**Crystals of space group Pmma: densities of states near the Fermi level**

The table lists densities of states near the Fermi level for 9 crystals of space group Pmma, calculated with TPSS in VASP. The crystal structures were relaxed beforehand with PBEsol. The mean atomic mass follows directly from the composition and was not calculated.

```
crystal  DOS within 0.2 eV of the Fermi level (states/eV per atom)  mean atomic mass (u)
PtRe                                                          0.88                 190.6
PtMo                                                          0.70                 145.5
IrMo                                                          0.67                 144.1
TiPt                                                          0.99                 121.5
WMo3                                                          0.56                 117.9
PtSi                                                          0.35                 111.6
AgMo                                                          0.81                 101.9
HfTiGe2                                                       0.47                  92.9
SiSn                                                          0.13                  73.4
```

Of all crystals here, TiPt has the highest density of states near the Fermi level and SiSn the lowest. A higher mean atomic mass is mostly found in crystals whose density of states near the Fermi level is higher. An exception: TiPt has a higher density of states near the Fermi level than PtMo (0.99 states/eV per atom against 0.70 states/eV per atom), while its mean atomic mass is lower (121.5 u against 145.5 u).